We calculated the minimum direct gap and electron affinity of 8 films with (11-20) faces with PBE, using CP2K, and collected the results in the table below. The structures come from an earlier relaxation with PBEsol.

\begin{tabular}{lrrrr}
\hline
crystal & crystal structure & film & minimum direct gap (eV) & electron affinity (eV) \\
\hline
LiAlO2(11-20) & R-3m & 5.6 Å & 3.50 & 2.536 \\
Si2GeSn(11-20) & R3m & 8.2 Å, H-capped & 1.33 & 3.313 \\
LiGaO2(11-20) & R-3m & 8.7 Å & 2.68 & 3.341 \\
Al2Ga2InAs5(11-20) & R3m & 4.1 Å & 1.86 & 3.641 \\
ScAlTeC(11-20) & R3m & 3.8 Å & 1.43 & 3.702 \\
AlGaIn2N4(11-20) & R3m & 5.0 Å & 0.55 & 4.439 \\
Al2PN(11-20) & R3m & 5.2 Å & 0.80 & 4.509 \\
ZnGeAs2(11-20) & R3m & 8.0 Å & 0.51 & 4.621 \\
\hline
\end{tabular}

By minimum direct gap, LiAlO2(11-20) comes out on top with 3.50 eV and ZnGeAs2(11-20) at the bottom with 0.51 eV. Ordering the crystals by rising electron affinity puts them roughly in order of falling minimum direct gap. Al2Ga2InAs5(11-20) and Si2GeSn(11-20) are an exception. Al2Ga2InAs5(11-20) has a larger electron affinity than Si2GeSn(11-20) (3.641 eV and 3.313 eV), but a larger minimum direct gap (1.86 eV and 1.33 eV). Si2GeSn(11-20) and LiGaO2(11-20) are almost level in electron affinity, at 3.313 eV and 3.341 eV. In minimum direct gap they are well apart, at 1.33 eV and 2.68 eV.